## Calculated band gaps of crystals of space group Pm that contain nitrogen

For 9 crystals of space group Pm that contain nitrogen, I ran r2SCAN calculations in VASP and collected the band gaps in the table below. These runs start from structures that had already been relaxed with PBEsol. The mean atomic mass column needs no calculation, since it is fixed by the formula.

| crystal | mean atomic mass (u) | band gap (eV) |
|---|---|---|
| GaAs2N3 | 44 | 0.00 |
| In2AsN | 80 | 0.00 |
| Hf2GeN4 | 69 | 1.86 |
| Zr2Hf4C5N | 81 | 0.00 |
| Si4GeSnN8 | 30 | 3.27 |
| Zr2N2O | 45 | 0.25 |
| Cs2PNO6 | 41 | 3.63 |
| AlGaIn2N4 | 48 | 1.32 |
| ZrHf2CN2 | 81 | 0.00 |

- Averaged over the 3 entries that contain zirconium, the band gap is 0.08 eV. The remaining crystals average 1.68 eV.
- The mean atomic mass and the band gap tend to move in opposite directions in this table.
- Compare Hf2GeN4 with GaAs2N3: at 69 u against 44 u, the mean atomic mass of Hf2GeN4 is higher, while its band gap of 1.86 eV is larger than the 0.00 eV of GaAs2N3.